For 8 point defects in crystals that contain selenium, the maximum gap near the Fermi level, change in volume per atom and distance to the site's neighbours listed here come from calculations with PBEsol, carried out in VASP 6.6.1.

| crystal | crystal structure | defect | max. gap near the Fermi level (eV) | change in volume (%) | mean distance to neighbours (Å) |
|---|---|---|---|---|---|
| K2Se | I4/mmm | Cl-doped, +1.5% biaxial strain in the (001) plane, cell of 24 atoms | 1.8 | 1.1 | 3.4427 |
| SrMgSe2 | R-3m | 12.5% Br, −1.5% biaxial strain in the (0001) plane | 2.2 | 0.9 | 3.0084 |
| Sn4Se5S3 | Cm | Br-doped, cell of 24 atoms | 0.2 | 1.0 | 2.8890 |
| MnSe | rock salt | Sb-doped, cell of 28 atoms | 0.4 | 2.1 | 2.8045 |
| TiZnCdSe4 | I-4 | In-doped, −3% biaxial strain in the (001) plane, cell of 35 atoms | 0.7 | −0.1 | 2.6041 |
| Cd2SeS | Cm | P-doped, cell of 24 atoms | 0.6 | −0.1 | 2.4957 |
| Ga2BiSe4 | P4/nnc | Zn-doped, cell of 28 atoms | 1.5 | −1.5 | 2.4679 |
| CdSe | wurtzite | 12.5% Be | 0.8 | −6.0 | 2.3000 |

The distance to the site's neighbours spans a range from 2.3000 Å for CdSe with 12.5% Be up to 3.4427 Å for Cl-doped K2Se. In most cases, the crystals with the larger distance to the site's neighbours are also the ones with the larger change in volume per atom. Not every crystal follows suit. Although SrMgSe2 with 12.5% Br exceeds Sb-doped MnSe in distance to the site's neighbours, with 3.0084 Å against 2.8045 Å, its change in volume per atom of 0.9 % is smaller than that of Sb-doped MnSe, which is 2.1 %. The 3 crystals in the table that contain cadmium have a mean distance to the site's neighbours of 2.4666 Å, compared with 2.9225 Å for the rest.